Using SIESTA 5.4.2 with PBEsol, density and maximum zone-centre phonon frequency without LO shift were calculated for 8 crystals of two elements. The table gives the results.

```json
[
  {"crystal": "In2Cu", "structure": "P4/mmm", "density (g/cm³)": 7.70, "max. phonon at Γ, no LO shift (cm⁻¹)": 197},
  {"crystal": "ZnPb", "structure": "WC type", "density (g/cm³)": 9.47, "max. phonon at Γ, no LO shift (cm⁻¹)": 149},
  {"crystal": "SiSn", "structure": "Fmmm", "density (g/cm³)": 4.25, "max. phonon at Γ, no LO shift (cm⁻¹)": 415},
  {"crystal": "Mg2Sn", "structure": "antifluorite", "density (g/cm³)": 3.61, "max. phonon at Γ, no LO shift (cm⁻¹)": 238},
  {"crystal": "GaSb", "structure": "zinc blende", "density (g/cm³)": 5.47, "max. phonon at Γ, no LO shift (cm⁻¹)": 226},
  {"crystal": "Al5In", "structure": "C2/m", "density (g/cm³)": 3.90, "max. phonon at Γ, no LO shift (cm⁻¹)": 290},
  {"crystal": "Li3Mg", "structure": "P6_3/mmc", "density (g/cm³)": 0.95, "max. phonon at Γ, no LO shift (cm⁻¹)": 350},
  {"crystal": "In2Cd", "structure": "antifluorite", "density (g/cm³)": 7.08, "max. phonon at Γ, no LO shift (cm⁻¹)": 128}
]
```

Broadly, where the density is higher, the maximum zone-centre phonon frequency without LO shift is lower. Compare SiSn with Mg2Sn. The density of SiSn is 4.25 g/cm³, that of Mg2Sn 3.61 g/cm³, and yet the maximum zone-centre phonon frequency without LO shift of SiSn (415 cm⁻¹) is higher than that of Mg2Sn (238 cm⁻¹). Between In2Cd (128 cm⁻¹) and SiSn (415 cm⁻¹) lies the whole spread of maximum zone-centre phonon frequency without LO shift in this table.